## Calculated shear modulus and elastic constant C11 for crystals that contain tin

So what's in the table: 6 crystals that contain tin, with shear modulus and elastic constant C11 for each, worked out using HSEsol in the unnamed plane-wave code.

```
crystal     structure  shear modulus (GPa)  C11 (GPa)
NiPd2Sn        P4/mmm                 74.0        263
CuPd2Sn        P4/mmm                 56.1        215
Fe2PtSn         F-43m                 52.0        211
InNiSn   half-Heusler                 48.8        177
InCuSn   half-Heusler                 27.3        112
InAuSn   half-Heusler                 19.7        105
```

Ranking by elastic constant C11 and ranking by shear modulus give the identical list here. If you split off the 3 crystals that contain indium, their average shear modulus is 31.9 GPa, compared with 60.7 GPa for the others. NiPd2Sn has the highest shear modulus here, 74.0 GPa. At the other end is InAuSn, with 19.7 GPa.